Each of the 7 crystals of space group Pmm2 that contain silicon in the table was calculated with r2SCAN in the unnamed plane-wave code, and the columns give the density, volume per atom and lattice parameter b that came out.

| crystal | density (g/cm³) | volume per atom (Å³) | b (Å) |
|---|---|---|---|
| Ti3NbSi4 | 4.793 | 15.108 | 8.38 |
| Ti3TaSi4 | 6.027 | 15.047 | 8.35 |
| Ti3MoSi4 | 4.960 | 14.726 | 8.14 |
| Ti3WSi4 | 6.200 | 14.724 | 8.13 |
| TiTaV2Si4 | 6.500 | 14.149 | 8.00 |
| TiTaMo2Si4 | 7.350 | 15.054 | 7.67 |
| TiTaW2Si4 | 9.768 | 15.062 | 7.65 |

In the lattice parameter b column the two ends are Ti3NbSi4 and TiTaW2Si4: Ti3NbSi4 has the largest lattice parameter b with 8.38 Å, and TiTaW2Si4 the smallest lattice parameter b with 7.65 Å. If you compare two crystals from the table, the one with the higher density usually has the smaller lattice parameter b. Compare Ti3TaSi4 with Ti3MoSi4. Although Ti3TaSi4 has a higher density (6.027 g/cm³ versus 4.960 g/cm³), its lattice parameter b is larger (8.35 Å versus 8.14 Å). The 4 crystals that contain tantalum have a mean lattice parameter b of 7.92 Å, the others one of 8.22 Å.